This exercise uses calculated data for 9 crystals of three elements. The table gives mean nearest-neighbour distance, density and maximum atomic spin moment, obtained with PBE in GPAW.

```
crystal	mean nearest-neighbour distance (Å)	density (g/cm³)	max. spin moment of an atom (μB)
TiTaAg2 (P4/mmm)	2.85	10.61	0.5
CeIn5Rh (P4/mmm)	2.93	8.12	0.5
Mn3AgN (P-4m2)	2.13	7.63	3.1
Mn3GaN (Pm-3m)	2.05	7.61	1.0
V4AlTe8 (F-43m)	2.64	6.21	1.3
NaMnBi (P4/nmm)	2.98	6.18	3.7
Cr2TeO6 (P4_2/mnm)	1.96	5.66	2.6
NiAs2O6 (P-31m)	1.90	5.52	1.7
KCrF3 (C2/m)	2.15	3.23	3.5
```

The density and the maximum atomic spin moment are roughly opposed here. A higher density generally comes with a smaller maximum atomic spin moment. An example against the trend is Mn3AgN compared with V4AlTe8. With 7.63 g/cm³ against 6.21 g/cm³, Mn3AgN has the higher density. Its maximum atomic spin moment, however, is larger: 3.1 μB against 1.3 μB. For V4AlTe8 and NaMnBi, the density is almost the same, at 6.21 g/cm³ and 6.18 g/cm³. The maximum atomic spin moment is clearly different. It is 1.3 μB for V4AlTe8 and 3.7 μB for NaMnBi.